Crystals that contain nickel: minimum optical phonon frequency and longitudinal speed of sound

For 9 crystals that contain nickel, the minimum optical phonon frequency and longitudinal speed of sound were calculated with PET-OMat-S in UPET 0.3.1 and are given below.

```
crystal     structure  min. optical phonon at Γ (cm⁻¹)  longitudinal speed of sound (km/s)
YFeNiSi2        I-4m2                           172.35                                6.71
FeNi3      Cu3Au type                           202.12                                5.74
NiAg           P4/mmm                           157.69                                4.43
Co2NiIr          Pmm2                           119.43                                5.06
Ca2TiNiO6      P4/mmm                          -175.94                                7.75
CoNiPd2          Pmmm                            96.27                                4.99
Ni3PdSi4       P2_1/m                            96.83                                6.05
Co2Ni5           Immm                            92.38                                5.94
NiCuSn         I4/mmm                            94.29                                4.55
```

In the table, NiAg has the lowest longitudinal speed of sound, 4.43 km/s, and Ca2TiNiO6 the highest, 7.75 km/s. There is no clear relation between minimum optical phonon frequency and longitudinal speed of sound in this table.

The table reports imaginary phonon frequencies as negative values. Any such value means that the structure is not stable in this form.